This file covers 6 crystals of space group Fmm2. Their band gap and effective electron mass are results of calculations with PBE in CP2K 2026.2, not measured values. The geometries used here were obtained from an earlier relaxation with r2SCAN. Unlike the other columns, the mean atomic mass is obtained from the formula alone. It should be kept in mind that PBE generally gives band gaps below the measured ones.

```
crystal,band gap (eV),mean atomic mass (u),electron mass (mₑ)
HfSi3O8,5.20,32.6,0.990
HfSi2SnO8,3.58,40.1,0.968
ZrSi3O8,5.03,25.3,0.952
Si3SnO8,3.56,27.6,0.869
Si3GeO8,4.92,23.7,0.725
Rb3NaH4,2.67,35.4,0.525
```

In general, a larger effective electron mass is accompanied by a larger band gap, with some exceptions. One case that departs from this is HfSi2SnO8, whose effective electron mass of 0.968 mₑ exceeds the 0.952 mₑ of ZrSi3O8, while its band gap of 3.58 eV is smaller than the 5.03 eV of ZrSi3O8. A similar effective electron mass does not imply a similar band gap: HfSi2SnO8 (0.968 mₑ, 3.58 eV) and ZrSi3O8 (0.952 mₑ, 5.03 eV) are an example.